Computed density of states near the Fermi level and work function of films with (001) faces

The following table gives the density of states near the Fermi level and work function for 8 films with (001) faces. These values come from PBE calculations carried out in SIESTA. The calculations start from structures previously relaxed with PBEsol.

| crystal | crystal structure | film | DOS within 0.2 eV of the Fermi level (states/eV per atom) | work function (eV) |
|---|---|---|---|---|
| Pd3B(001) | Pnma | 4.8 Å | 0.35 | 4.8 |
| MnAlGe(001) | P4/nmm | 11.7 Å | 0.46 | 4.5 |
| Ni2SiGe(001) | P2_1 | 13.8 Å | 0.44 | 4.4 |
| CoNiSiGe(001) | P2_1 | 13.6 Å | 0.47 | 4.3 |
| TiSe(001) | Pnma | 12.3 Å | 1.11 | 3.8 |
| Ta2B(001) | Pbcn | 11.3 Å | 0.57 | 3.5 |
| TaC(001) | – | 11 Å, Ta at the surface | 0.34 | 3.4 |
| HfN(001) | rock salt | 6.8 Å | 0.27 | 1.8 |

The density of states near the Fermi level spans from 0.27 states/eV per atom for HfN(001) to 1.11 states/eV per atom for TiSe(001). In this table, the work function and the density of states near the Fermi level vary largely independently of each other.